Data brief: volume per atom, density and density of states near the Fermi level of crystals of two elements

The volume per atom, density and density of states near the Fermi level of 7 crystals of two elements were computed at the HSE12+SOC level with the unnamed code. The table below gives the results. The mean atomic mass in the table was not a calculated result but followed from the formula.

| crystal | structure | volume per atom (Å³) | mean atomic mass (u) | density (g/cm³) | DOS within 0.2 eV of the Fermi level (states/eV per atom) |
|---|---|---|---|---|---|
| Ta2Co | I4/mcm | 15.239 | 140.28 | 15.286 | 0.5 |
| Hf2Co | I4/mcm | 17.938 | 138.64 | 12.834 | 0.6 |
| PtSi2 | fluorite | 15.681 | 83.75 | 8.869 | 0.2 |
| CoMo2 | I4/mcm | 13.580 | 83.61 | 10.224 | 0.6 |
| PdSi2 | fluorite | 15.734 | 54.20 | 5.720 | 0.2 |
| V2Co | I4/mcm | 12.098 | 53.61 | 7.357 | 0.6 |
| NiSi2 | fluorite | 12.866 | 38.29 | 4.941 | 0.2 |

- The density mostly rose with the mean atomic mass across the table.
- PtSi2 and CoMo2 went against this tendency. PtSi2 had the higher mean atomic mass (83.75 u against 83.61 u), yet its density (8.869 g/cm³) was lower than that of CoMo2 (10.224 g/cm³).
- Density is mean atomic mass divided by volume per atom. For PtSi2 the heavier atoms were outweighed by a larger volume per atom, 15.681 Å³ compared with 13.580 Å³ for CoMo2, so PtSi2 was the less dense of the two.
- The density was highest for Ta2Co, with 15.286 g/cm³, and lowest for NiSi2, with 4.941 g/cm³.
- The mean density was 6.510 g/cm³ for the 3 crystals that contain silicon and 11.425 g/cm³ for all other entries.
- Down one group of the periodic table, the density rose steadily: NiSi2 4.941 g/cm³, PdSi2 5.720 g/cm³, PtSi2 8.869 g/cm³.